Here we have 13 films with (010) faces, and for each one the table lists the surface energy, band gap and electron affinity, all calculated with r2SCAN in the unnamed code.

```
crystal         crystal structure    film  surface energy (J/m²)  band gap (eV)  electron affinity (eV)
Zn2SiO4(010)                 Pbam   9.4 Å                  1.115          2.628                   3.158
ZrO2(010)                  Pca2_1  15.3 Å                  1.928          3.894                   3.429
GaInAsP(010)                   Cm  10.3 Å                  0.557          1.542                   3.791
BaH2(010)                    Pnma  10.3 Å                  0.525          3.245                   0.714
InCdAgSe3(010)                 Cm  10.7 Å                  0.334          1.267                   4.441
Na3Ag2Cl5(010)               Immm   8.3 Å                  0.210          2.762                   2.756
HfTiO4(010)                  P2/c  11.2 Å                  1.069          3.646                   4.417
AlGaIn2P4(010)                 Cm   4.0 Å                  0.654          2.252                   3.581
TiPdSi2(010)               Pmc2_1   4.8 Å                  1.258          0.263                   4.482
ZrTi3O8(010)                 Cmmm   9.8 Å                  0.979          1.896                   5.464
ZnGaAgSe3(010)                 Cm   4.0 Å                  0.284          2.294                   3.466
GaIn3P4(010)                   Cm   6.1 Å                  0.779          0.869                   4.595
OsP2(010)                    Pnnm  14.7 Å                  2.016          0.731                   4.864
```

Nothing in the table has a band gap above that of ZrO2(010), 3.894 eV, or below that of TiPdSi2(010), 0.263 eV. There's a trend here: go to a larger electron affinity and the band gap tends to be smaller.

Take HfTiO4(010) and Zn2SiO4(010), though. The electron affinity of HfTiO4(010) is larger, 4.417 eV to 3.158 eV, but its band gap, at 3.646 eV, is larger than the 2.628 eV of Zn2SiO4(010). The 4 crystals that contain oxygen have a mean band gap of 3.016 eV, and the rest a mean of 1.692 eV. In electron affinity, HfTiO4(010) and TiPdSi2(010) are almost level, 4.417 eV against 4.482 eV. In band gap they are clearly apart, 3.646 eV against 0.263 eV.